Computed maximum zone-centre phonon frequency without LO shift, volume per atom and density for a set of crystals that contain selenium

Here we look at 12 crystals that contain selenium. Their maximum zone-centre phonon frequency without LO shift, volume per atom and density, as listed below, are results of calculations with MACE-MPA-0, performed in MACE.

```
crystal       structure  max. phonon at Γ, no LO shift (cm⁻¹)  volume per atom (Å³)  density (g/cm³)
Zn4PbSe5         I4/mmm                                 192.6                21.803              6.6
Zr3Hf2Se10         R-3m                                 224.7                22.036              7.1
Al4FeHgSe8        F-43m                                 326.8                22.581              5.2
InCuSeS            Pmm2                                 262.5                23.599              5.1
CdPbSe2            R-3m                                 139.8                26.654              7.4
Cd3HgSeS3          P3m1                                 266.7                27.460              5.4
CaSnSe2            R-3m                                 180.5                27.884              4.7
Mg3TeSeS           Imm2                                 312.8                28.052              3.1
Sr4ScNbSe8         C2/m                                 275.8                29.358              4.5
Mg3Cd2Te2Se3        R3m                                 291.1                31.122              4.2
In4Se2SI             Cm                                 268.2                32.047              5.0
Sr4Te3Se          Pm-3m                                 128.5                36.351              4.6
```

Broadly speaking, the density decreases as the volume per atom increases in this set, so that a larger volume per atom generally means a lower density. The tendency does not hold for every pair. Compare In4Se2SI and Mg3TeSeS: In4Se2SI has the larger volume per atom (32.047 Å³ against 28.052 Å³), while its density is higher (5.0 g/cm³ against 3.1 g/cm³). The comparison of In4Se2SI and Mg3TeSeS shows that a larger volume per atom does not always mean a lower density. The mean atomic mass of In4Se2SI is 97.02 u, while that of Mg3TeSeS is 51.92 u. Dividing mass by volume per atom, we find that the heavier atoms of In4Se2SI give it the higher density. Among these crystals, the density is highest for CdPbSe2 and lowest for Mg3TeSeS, with values of 7.4 g/cm³ and 3.1 g/cm³ respectively. It is useful to divide the table into two groups. For the 3 crystals that contain tellurium, the mean density is 4.0 g/cm³. For the other crystals it is 5.7 g/cm³.